# Calculated formation energy and mean nearest-neighbour distance for crystals of space group Pmm2

For 8 crystals of space group Pmm2 we have calculated the formation energy and mean nearest-neighbour distance with SevenNet-0, and the runs were done in SevenNet 0.13.0. The results are tabulated below.

```
crystal     formation energy (eV/atom)  mean nearest-neighbour distance (Å)
In4AsN3                           0.11                                 2.26
ZrSnPb2O6                        -1.94                                 2.15
HfSnPb2O6                        -2.02                                 2.16
TiSnPb2O6                        -1.88                                 2.07
MgZn2S3                          -1.00                                 2.38
AgAuPt2                          -0.01                                 2.82
Sr2HfTiO6                        -3.28                                 2.10
BaSrZrTiO6                       -3.20                                 2.13
```

Of the crystals listed, In4AsN3 has the highest formation energy, at 0.11 eV/atom, whilst Sr2HfTiO6 has the lowest, at -3.28 eV/atom. Where the mean nearest-neighbour distance is larger, the formation energy is mostly higher as well, though not in every case. It does not hold for HfSnPb2O6 against TiSnPb2O6: mean nearest-neighbour distance 2.16 Å against 2.07 Å, but formation energy -2.02 eV/atom against -1.88 eV/atom, so the formation energy of HfSnPb2O6 is lower. The 5 crystals that contain oxygen have a mean formation energy of -2.46 eV/atom, against -0.30 eV/atom for the others.